The following table gives the work function and mean nearest-neighbour distance for 9 single layers. These values come from PBEsol calculations carried out in the unnamed plane-wave code.

| crystal | work function (eV) | mean nearest-neighbour distance (Å) |
|---|---|---|
| ZrTiVS6 | 5.74 | 2.389 |
| TiS2 | 5.75 | 2.402 |
| Ta4WS10 | 5.89 | 2.440 |
| MnFeCl4 | 5.44 | 2.452 |
| VSe2 | 5.03 | 2.457 |
| TiSe2 | 5.35 | 2.532 |
| TiTe2 | 4.85 | 2.744 |
| Hf3TiTe8 | 4.82 | 2.817 |
| ZrSnTe4 | 5.24 | 2.891 |

- Ta4WS10 has the largest work function in the table, and Hf3TiTe8 has the smallest work function.
- Where the work function is larger, the mean nearest-neighbour distance is usually smaller.
- The trend does not hold for Ta4WS10 and ZrTiVS6. Although the work function of Ta4WS10 is larger (5.89 eV compared with 5.74 eV), its mean nearest-neighbour distance is larger, at 2.440 Å against 2.389 Å.
- For the 3 crystals that contain sulfur, the mean work function is 5.79 eV. The remaining crystals average 5.12 eV.